# Band gaps of crystals of three elements

Calculated values of the band gaps for 6 crystals of three elements are summarized below. The calculations used HSEsol as implemented in VASP. The calculations start from structures that had been relaxed with PBEsol. The mean atomic mass in the table is not a result of the calculations but follows directly from the formula.

| crystal | structure | mean atomic mass (u) | band gap (eV) |
|---|---|---|---|
| Al3Sb2P | P3m1 | 59.24 | 0.63 |
| NbSbO4 | Cmmm | 46.44 | 0.92 |
| Ru3OsP8 | C2/m | 61.77 | 1.16 |
| YAlN2 | Pm | 35.98 | 2.02 |
| Al4As3P | Pm | 45.46 | 2.33 |
| AlInO3 | R-3 | 37.96 | 4.20 |

Of all entries, AlInO3 shows the largest band gap and Al3Sb2P the smallest, at 4.20 eV and 0.63 eV respectively. The mean atomic mass and the band gap broadly move in opposite directions: a higher mean atomic mass usually goes with a smaller band gap. Compared with Al3Sb2P, Ru3OsP8 has a higher mean atomic mass (61.77 u versus 59.24 u) but a band gap that is larger (1.16 eV versus 0.63 eV), contrary to the general tendency.